Computed bulk modulus, transverse speed of sound and mean nearest-neighbour distance for a set of crystals of space group Pm-3m

The table lists the bulk modulus, transverse speed of sound and mean nearest-neighbour distance of 10 crystals of space group Pm-3m. All values were calculated with PBE in the unnamed code.

```
crystal   bulk modulus (GPa)  transverse speed of sound (km/s)  mean nearest-neighbour distance (Å)
GaCd3C                 57.44                               1.3                               2.5242
La4Bi3Sb               48.54                               1.9                               3.3150
SrSn3Te4               38.36                               2.0                               3.2496
La4BiSb3               50.84                               2.1                               3.2871
Lu3PbS4                81.71                               2.1                               2.7775
Ta4Si3C               182.45                               2.9                               2.5003
ZrIn3N4               163.26                               2.9                               2.3618
Mg3ZnSe4               62.70                               2.9                               2.7384
Sc3InB                 77.94                               3.6                               2.5384
Cr3InN4               206.34                               4.3                               2.1729
```

At 206.34 GPa, the bulk modulus of Cr3InN4 is the highest in the set. At 38.36 GPa, that of SrSn3Te4 is the lowest. Crystals with a higher bulk modulus tend to have a smaller mean nearest-neighbour distance. A counterexample is found in Lu3PbS4 and GaCd3C. With 81.71 GPa against 57.44 GPa, Lu3PbS4 has the higher bulk modulus. With 2.7775 Å against 2.5242 Å, its mean nearest-neighbour distance is still larger than that of GaCd3C.